**Crystals of three elements compared by volume per atom and density**

This table covers 9 crystals of three elements. Its columns hold the volume per atom and density, which we obtain from PBE calculations in VASP 6.6.1. The column of mean atomic mass needs no calculation. We read it off the formula. Measured volumes are usually slightly smaller than those from PBE, so the calculated densities are slightly too low.

```
crystal,structure,mean atomic mass (u),volume per atom (Å³),density (g/cm³)
Al3Ga3N2,P3m1,39.77,14.98,4.408
BeCd2S3,P-4m2,55.00,24.45,3.736
PdPtSe2,P4_2/m,114.86,20.56,9.277
YZr2O2,I4/mmm,60.67,20.53,4.907
BSi2N,P6/mmm,20.25,13.67,2.459
BeCd3S4,P6/mmm,59.31,18.62,5.289
CaSi2S2,I4/mmm,32.07,20.58,2.588
BaMnF2,P3m1,57.57,19.09,5.007
Mg2CdS,P6/mmm,48.27,23.64,3.391
```

Knowing the volume per atom of a crystal in this table tells us little about its mean atomic mass. With a volume per atom of 20.56 Å³ for PdPtSe2 and 20.53 Å³ for YZr2O2, the two are close. Their mean atomic mass is not: 114.86 u and 60.67 u.